We ran MACE-MPA-0 calculations in MACE 0.3.16 for 10 crystals of the Cu3Au type that contain indium. The table gives the resulting Poisson's ratio and lattice parameter a for each of them.

```
crystal  Poisson's ratio  a (Å)
LaIn3              0.237  4.793
La3In              0.246  5.076
CaIn3              0.249  4.730
YIn3               0.256  4.649
LuIn3              0.278  4.598
ScIn3              0.306  4.536
InIr3              0.325  3.983
InPt3              0.358  4.056
Al3In              0.373  4.224
MgIn3              0.385  4.650
```

The lattice parameter a and the Poisson's ratio pull in opposite directions. A larger lattice parameter a usually means a lower Poisson's ratio. An exception to this trend shows up with MgIn3 and ScIn3. Although MgIn3 has the larger lattice parameter a of the two (4.650 Å against 4.536 Å), its Poisson's ratio is higher, at 0.385 against 0.306. At the top of the range, the Poisson's ratio of MgIn3 is highest, at 0.385. At the bottom sits LaIn3, with 0.237. A clean group trend shows up in ScIn3 0.306, YIn3 0.256, LaIn3 0.237. As one element moves down its group, the Poisson's ratio goes down each time.